The table lists 11 films that contain arsenic with their electron affinity, band gap and ionisation energy. We calculate all values with PW91 in GPAW. The crystal structures come from an earlier relaxation with PBEsol.

<table>
<tr><th>crystal</th><th>crystal structure</th><th>film</th><th>electron affinity (eV)</th><th>band gap (eV)</th><th>ionisation energy (eV)</th></tr>
<tr><td>Ga3As2N(100)</td><td>Imm2</td><td>3.7 Å</td><td>3.34</td><td>2.03</td><td>5.37</td></tr>
<tr><td>Ga2AsP(11-20)</td><td>R3m</td><td>3.9 Å</td><td>3.55</td><td>1.76</td><td>5.32</td></tr>
<tr><td>AlGa2As2P(100)</td><td>I-4m2</td><td>4.0 Å</td><td>3.78</td><td>1.68</td><td>5.46</td></tr>
<tr><td>GaInAsP(11-20)</td><td>P3m1</td><td>8.1 Å</td><td>3.67</td><td>1.56</td><td>5.23</td></tr>
<tr><td>Al2GaAsP2(11-20)</td><td>P3m1</td><td>7.8 Å</td><td>4.30</td><td>1.22</td><td>5.52</td></tr>
<tr><td>GaInAs2(100)</td><td>Pmn2_1</td><td>8.3 Å</td><td>3.94</td><td>1.06</td><td>4.99</td></tr>
<tr><td>In3AsP2(11-20)</td><td>P3m1</td><td>10.5 Å</td><td>4.12</td><td>0.97</td><td>5.09</td></tr>
<tr><td>Al2AsP(11-20)</td><td>R3m</td><td>9.9 Å</td><td>4.53</td><td>0.87</td><td>5.40</td></tr>
<tr><td>GaAlAs2(11-20)</td><td>R3m</td><td>14.0 Å</td><td>4.22</td><td>0.82</td><td>5.04</td></tr>
<tr><td>NaSrAs(10-10)</td><td>P-62m</td><td>13.5 Å</td><td>2.30</td><td>0.49</td><td>2.79</td></tr>
<tr><td>In6Sb2AsP3(010)</td><td>Cm</td><td>19.5 Å</td><td>4.21</td><td>0.38</td><td>4.59</td></tr>
</table>

The band gap of Ga3As2N(100) is 2.03 eV. This is the largest value here. The smallest value belongs to In6Sb2AsP3(010), at 0.38 eV. The ionisation energy and the band gap tend to rise together. A higher ionisation energy usually goes with a larger band gap. Ga3As2N(100) has an ionisation energy of 5.37 eV and a band gap of 2.03 eV. Al2GaAsP2(11-20) has a higher ionisation energy, 5.52 eV. Its band gap, 1.22 eV, is nonetheless smaller. This pair goes against the trend.